# Band gap and volume per atom of crystals of three elements

With PBE+D3 in CP2K 2026.2, the band gap and volume per atom were calculated for 12 crystals of three elements. The table collects the results. Of the listed quantities, only the mean atomic mass is not a calculated result, since the formula fixes it. The band gaps here come from PBE+D3, which usually gives smaller values than are measured.

| crystal | mean atomic mass (u) | band gap (eV) | volume per atom (Å³) |
|---|---|---|---|
| SiGeO4 (Pc) | 27.45 | 4.462 | 14.5 |
| Ca2NCl (P-3m1) | 32.40 | 2.234 | 19.2 |
| BiPF10 (P-1) | 35.83 | 1.844 | 15.1 |
| Ca2SnO4 (Pbam) | 37.55 | 2.597 | 13.4 |
| Ga2SbP (P-4m2) | 73.05 | 0.000 | 24.9 |
| Ga6Sb5N (Cm) | 86.76 | 0.000 | 26.1 |
| Sb2TeS2 (I4/mmm) | 87.05 | 0.000 | 26.0 |
| MgZn2Te3 (I-4m2) | 89.64 | 1.473 | 30.5 |
| Ga4InSb5 (I-4m2) | 100.25 | 0.000 | 31.0 |
| MgCd2Te3 (I-4m2) | 105.32 | 1.187 | 34.9 |
| MgHg2Te3 (I-4m2) | 134.71 | 0.281 | 35.1 |
| CdHg2Te3 (I-4m2) | 149.40 | 0.000 | 35.4 |

At the top end of the volume per atom range stands CdHg2Te3 with 35.4 Å³. The bottom end is Ca2SnO4 with 13.4 Å³. A larger volume per atom usually goes with a higher mean atomic mass in this table, with some exceptions. For Ca2NCl and Ca2SnO4 the tendency is reversed: volume per atom 19.2 Å³ against 13.4 Å³, mean atomic mass 32.40 u against 37.55 u, so Ca2NCl has the larger volume per atom but the lower mean atomic mass. Along MgZn2Te3 30.5 Å³, MgCd2Te3 34.9 Å³, MgHg2Te3 35.1 Å³, where one element moves down its group of the periodic table, the volume per atom goes up at every step.